SIESTA calculations with WC give the density and band gap of the 11 crystals that contain yttrium listed here.

```json
[
  {"crystal": "NaYS2 (R-3m)", "density (g/cm³)": 3.3, "band gap (eV)": 2.113},
  {"crystal": "Y3InAs2Br6 (Fmmm)", "density (g/cm³)": 4.6, "band gap (eV)": 0.000},
  {"crystal": "Y2ScAlO6 (C2/m)", "density (g/cm³)": 5.1, "band gap (eV)": 4.204},
  {"crystal": "YB2 (P6/mmm)", "density (g/cm³)": 5.1, "band gap (eV)": 0.000},
  {"crystal": "Y2O3 (R-3c)", "density (g/cm³)": 5.2, "band gap (eV)": 4.385},
  {"crystal": "YGaN2 (P-4m2)", "density (g/cm³)": 5.3, "band gap (eV)": 0.367},
  {"crystal": "YN (P4/nmm)", "density (g/cm³)": 5.7, "band gap (eV)": 1.000},
  {"crystal": "YAgO2 (P6_3/mmc)", "density (g/cm³)": 5.9, "band gap (eV)": 2.529},
  {"crystal": "La2LuYO6 (P3m1)", "density (g/cm³)": 7.3, "band gap (eV)": 3.962},
  {"crystal": "YAlPt (P-62m)", "density (g/cm³)": 8.9, "band gap (eV)": 0.000},
  {"crystal": "YZrHf2 (Pmm2)", "density (g/cm³)": 9.5, "band gap (eV)": 0.000}
]
```

Here the band gap does not follow the density in any evident way. The density barely separates Y2O3 (5.2 g/cm³) from YGaN2 (5.3 g/cm³), whereas the band gap does: 4.385 eV against 0.367 eV.